This table lists minimum optical phonon frequency, elastic constant C13 and lattice parameter c for 6 crystals with the wurtzite structure. All values were calculated with PBEsol+D3(BJ) in SIESTA.

| crystal | min. optical phonon at Γ (cm⁻¹) | C13 (GPa) | c (Å) |
|---|---|---|---|
| GaN | 128.2 | 92.72 | 5.179 |
| GaP | 69.3 | 37.64 | 6.308 |
| GaAs | 52.5 | 30.53 | 6.559 |
| InP | 47.4 | 39.32 | 6.794 |
| ZnTe | 31.3 | 33.70 | 7.017 |
| InAs | 36.7 | 34.84 | 7.036 |

The minimum optical phonon frequency ranges from 31.3 cm⁻¹ for ZnTe to 128.2 cm⁻¹ for GaN. A higher minimum optical phonon frequency tends to go with a smaller lattice parameter c.

InAs and ZnTe are one exception to this. The minimum optical phonon frequency of InAs is higher (36.7 cm⁻¹ against 31.3 cm⁻¹). Its lattice parameter c is larger (7.036 Å against 7.017 Å). The series GaN 128.2 cm⁻¹, GaP 69.3 cm⁻¹, GaAs 52.5 cm⁻¹ replaces one element by the next one down its group. Each step lowers the minimum optical phonon frequency.